# Crystals with the cubic perovskite structure, with band gaps

This table holds calculated band gaps for 12 crystals with the cubic perovskite structure. The method is WC, and the program is GPAW. The geometries come from an earlier relaxation with PBE, not from the method used for the values. Mean atomic mass is given for reference. It is determined by the formula, not computed.

```
crystal  mean atomic mass (u)  band gap (eV)
SrSnO3                     51            0.9
MgSnO3                     38            0.9
KMgF3                      24            6.9
NaNbO3                     33            1.6
SrHfO3                     63            3.7
KCoF3                      31            0.0
CaSnO3                     41            1.3
KNbO3                      36            1.5
KCdF3                      42            2.9
KNiF3                      31            1.4
KMnF3                      30            2.3
SnPbO3                     75            0.9
```

Knowing the band gap of a crystal in this table tells us little about its mean atomic mass. The band gap ranges from 0.0 eV for KCoF3 up to 6.9 eV for KMgF3.